Computed volume per atom and Fermi velocity across crystals that contain gold

Here we compare volume per atom and Fermi velocity for 11 crystals that contain gold. The values come from calculations with vdW-DF-cx, run in VASP.

```
crystal	structure	volume per atom (Å³)	mean Fermi velocity (×10⁵ m/s)
Zn2AgAu	Heusler	15.3	14.27
MgAu	CsCl type	17.4	13.06
LiZn2Au	Heusler	14.6	12.64
Ag2AuSn	P-6m2	18.9	11.54
CuAu	P4/mmm	14.4	9.84
AgAu2Sn	P-6m2	21.3	8.17
ScZn2Au	Heusler	15.9	6.56
CrAuTe2	P-3m1	22.9	5.21
InAuN2	R-3m	12.6	5.03
AuPd	R-3m	15.9	4.84
Ti3Au	Cu3Au type	16.3	1.89
```

In this table, volume per atom and Fermi velocity show no clear relation. Of all the crystals here, CrAuTe2 has the largest volume per atom. Its value is 22.9 Å³. The smallest volume per atom is that of InAuN2, 12.6 Å³.